# Films that contain oxygen: surface energy and mean nearest-neighbour distance

The values in the table are computed ones: the surface energy and mean nearest-neighbour distance of 16 films that contain oxygen, from SevenNet-l3i5 runs in SevenNet 0.13.0.

| crystal | crystal structure | film | surface energy (J/m²) | mean nearest-neighbour distance (Å) |
|---|---|---|---|---|
| Y2Si2O7(110) | C2/m | 5.4 Å | 1.045 | 1.748 |
| CuAgO2(010) | C2/m | 4.2 Å | 1.469 | 1.938 |
| ScPO4(110) | I4_1/amd | 9.3 Å | 0.774 | 1.653 |
| In2O3(0001) | R-3c | 9.7 Å | 0.990 | 2.104 |
| Mg3ZnO4(110) | P4/mmm | 6.3 Å | 0.770 | 2.120 |
| RuO2(100) | rutile | 4.5 Å | 1.276 | 1.898 |
| ZrTiO4(100) | C2/m | 10.4 Å | 0.716 | 1.957 |
| Al2O3(10-11) | R-3c | 7.9 Å | 1.944 | 1.784 |
| MgZnO2(100) | Cmmm | 7.8 Å | 2.547 | 1.939 |
| LiTaO3(11-20) | R3c | 5.1 Å | 0.919 | 1.882 |
| TiVO4(010) | Cmmm | 13.2 Å | 0.399 | 1.876 |
| TiSiO4(100) | Pmn2_1 | 4.2 Å | 1.653 | 1.714 |
| PbAs2O6(11-20) | P-31m | 5.0 Å | 0.421 | 1.825 |
| La2CoCuO6(11-20) | R-3 | 10.9 Å | 0.533 | 1.966 |
| ScGaO3(11-20) | R-3 | 7.8 Å | 1.209 | 1.947 |
| LiNbO2(11-20) | P6_3/mmc | 7.2 Å | 1.923 | 2.040 |

Sorted from the largest mean nearest-neighbour distance to the smallest mean nearest-neighbour distance, the list starts with Mg3ZnO4(110) at 2.120 Å and ends with ScPO4(110) at 1.653 Å. The mean nearest-neighbour distance does not follow the surface energy in any clear way across these crystals. ScPO4(110) and Mg3ZnO4(110) have almost the same surface energy, 0.774 J/m² and 0.770 J/m², but their mean nearest-neighbour distance differs clearly, 1.653 Å against 2.120 Å.